Calculated lattice parameter c, volume per atom and density of crystals of space group P-3m1 that contain chlorine

Shown below are 12 crystals of space group P-3m1 that contain chlorine with their lattice parameter c, volume per atom and density. All values were calculated with PET-OMat-S using UPET 0.3.1.

```
crystal     c (Å)  volume per atom (Å³)  density (g/cm³)
Cs3Sb2Cl9   9.491                 36.04            3.163
Na2CuCl3    9.440                 20.56            2.906
Li2CuCl3    8.832                 16.91            3.007
CsAgCl2     7.609                 30.79            4.203
KNaCl2      7.336                 27.56            2.003
RbAgCl2     7.327                 28.52            3.846
Rb3BrCl2    7.138                 33.84            3.330
KAgCl2      7.109                 26.65            3.394
Cs2CrAgCl6  6.617                 31.30            3.386
Cs2MnAuCl6  6.378                 30.46            3.982
LiInTl2Cl6  6.370                 28.87            4.275
MnTl2CoCl6  6.108                 26.56            4.597
```

There is a tendency for the density to be lower where the lattice parameter c is larger. One counterexample is CsAgCl2, whose lattice parameter c of 7.609 Å is larger than that of Cs2CrAgCl6 (6.617 Å), although its density, 4.203 g/cm³, is higher than the 3.386 g/cm³ of Cs2CrAgCl6.

Calculations of this kind do not show whether all of these crystals can be made, and some of them exist only on paper.